**Calculated gap between filled and empty levels, maximum shift of a host atom and outward shift of the neighbours of point defects in crystals that contain mercury**

The table below lists the gap between filled and empty levels, maximum shift of a host atom and outward shift of the neighbours of 7 point defects in crystals that contain mercury, calculated with r2SCAN in VASP 6.6.1.

```
crystal,crystal structure,defect,gap between filled and empty levels (eV),max. shift of a host atom (Å),mean outward shift of neighbours (Å)
TiHg4GeSe8,C2,"Se vacancy (site 3 of 4), cell of 27 atoms",1.21,1.2,-0.67
MgHgTe2,R3m,"Te-on-Hg antisite, cell of 28 atoms",1.00,0.3,0.20
Cd4Hg2Se3S3,P3m1,"Se-on-S antisite (next to 1 Cd and 3 Hg), cell of 36 atoms",0.41,0.1,0.09
HgTe,wurtzite,"Te vacancy, cell of 35 atoms",0.24,0.9,-0.44
ZnCd2Hg3Te6,P3m1,"Cd-on-Hg antisite (site 2 of 3), cell of 36 atoms",0.21,0.0,-0.01
HgPbS2,R3m,"Hg vacancy, cell of 27 atoms",0.00,1.3,0.08
CdHg3Te4,R3m,"Hg vacancy (site 1 of 3), cell of 31 atoms",0.00,0.3,-0.23
```

For the 3 entries that contain cadmium, the mean gap between filled and empty levels comes to 0.21 eV. For the rest it is 0.61 eV. Sorting by gap between filled and empty levels does not bring the outward shifts of the neighbours into any recognisable pattern.